Table of band gap, density, refractive index at 589 nm and mean nearest-neighbour distance for crystals that contain lutetium

Each row of the table is one of 11 crystals that contain lutetium. The columns give the band gap, density, refractive index at 589 nm and mean nearest-neighbour distance. All entries were obtained with PBEsol in VASP 6.6.1. Whether all of these crystals can be made is not settled by calculations of this kind. Some are known only on paper.

<table>
<tr><th>crystal</th><th>structure</th><th>band gap (eV)</th><th>density (g/cm³)</th><th>refractive index at 589 nm</th><th>mean nearest-neighbour distance (Å)</th></tr>
<tr><td>Lu3ScSb4</td><td>Pm-3m</td><td>0.000</td><td>8.309</td><td>3.6</td><td>2.9777</td></tr>
<tr><td>LuYO3</td><td>Pnma</td><td>4.221</td><td>7.780</td><td>2.2</td><td>2.1846</td></tr>
<tr><td>LuScC3N6</td><td>Cm</td><td>1.933</td><td>4.541</td><td>2.7</td><td>1.4085</td></tr>
<tr><td>Lu3AlN</td><td>Pm-3m</td><td>0.000</td><td>9.785</td><td>4.5</td><td>2.4794</td></tr>
<tr><td>Lu2YAlN</td><td>P4/mmm</td><td>0.000</td><td>8.017</td><td>4.2</td><td>2.4996</td></tr>
<tr><td>LaLu4Y3O12</td><td>Pm</td><td>4.322</td><td>7.944</td><td>2.2</td><td>2.1946</td></tr>
<tr><td>LaLuAl2O6</td><td>P-3m1</td><td>3.228</td><td>6.261</td><td>2.1</td><td>1.9409</td></tr>
<tr><td>LaLu2YO6</td><td>Pmn2_1</td><td>4.409</td><td>8.070</td><td>2.3</td><td>2.2096</td></tr>
<tr><td>Lu2NbVO8</td><td>C2</td><td>2.612</td><td>7.462</td><td>2.6</td><td>1.8758</td></tr>
<tr><td>LaLuO3</td><td>Pnma</td><td>4.161</td><td>8.341</td><td>2.3</td><td>2.2292</td></tr>
<tr><td>LuYN2</td><td>P-3m1</td><td>0.000</td><td>8.856</td><td>2.9</td><td>2.3883</td></tr>
</table>

The refractive index at 589 nm ranges from 2.1 for LaLuAl2O6 to 4.5 for Lu3AlN. Crystals with a larger band gap mostly have a lower refractive index at 589 nm. LaLu2YO6 does not fit this pattern when set beside LaLuAl2O6. Its band gap is larger, 4.409 eV against 3.228 eV. Its refractive index at 589 nm is higher, 2.3 against 2.1. The 6 crystals that contain oxygen have a mean refractive index at 589 nm of 2.3. The others have a mean of 3.6.